A look at formation energy and band gap in crystals that contain sulfur

For 9 crystals that contain sulfur, we calculated the formation energy and band gap. The calculations used PBE and were carried out in GPAW 26.7.0. With PBE, calculated band gaps are usually smaller than those found in measurements.

| crystal | formation energy (eV/atom) | band gap (eV) |
|---|---|---|
| Ge6SeS5 (C2/m) | −0.22 | 0.0 |
| BaAu4S6 (R-3m) | −0.30 | 0.0 |
| Pt3SnPbTeS (R3m) | −0.30 | 0.0 |
| Sn3Te2S (P-3m1) | −0.31 | 0.0 |
| Sn6Se5S (P2/m) | −0.42 | 0.0 |
| Ga2SeS (Pmn2_1) | −0.55 | 1.2 |
| HfReTe2S2 (Imm2) | −0.69 | 0.0 |
| Mg3Zn3Hg2Se4S4 (P1) | −0.83 | 1.1 |
| Mg2HgS3 (P6_3mc) | −1.01 | 1.2 |

There is a clear tendency here. The formation energy is usually lower when the band gap is larger. Ga2SeS and Mg3Zn3Hg2Se4S4 break the pattern. The band gap of Ga2SeS, 1.2 eV, is larger than the 1.1 eV of Mg3Zn3Hg2Se4S4. Even so, its formation energy is higher: −0.55 eV/atom against −0.83 eV/atom.